**Table of effective hole mass and band gap for a set of crystals that contain indium**

The table below lists the effective hole mass and band gap of 6 crystals that contain indium, as calculated with LDA in GPAW 26.7.0. Prior to these calculations, the crystal structures had been relaxed with r2SCAN+D3(BJ).

```
crystal	hole mass (mₑ)	band gap (eV)
GaInSe2 (P-3m1)	0.11	0.30
In4Se3S (C2/m)	0.12	0.33
GaIn3Se3S (Pm)	0.14	0.35
In4TeSeS2 (Pm)	0.16	0.38
Ga3InSe4 (P3m1)	0.17	0.48
Mg2In2Te2Se3 (P-3m1)	0.26	1.12
```

The values of band gap are bounded by those of Mg2In2Te2Se3 and GaInSe2, at 1.12 eV and 0.30 eV respectively. The ranking by effective hole mass coincides completely with the ranking by band gap. The 3 crystals that contain sulfur have a mean band gap of 0.35 eV, compared with 0.63 eV for the others.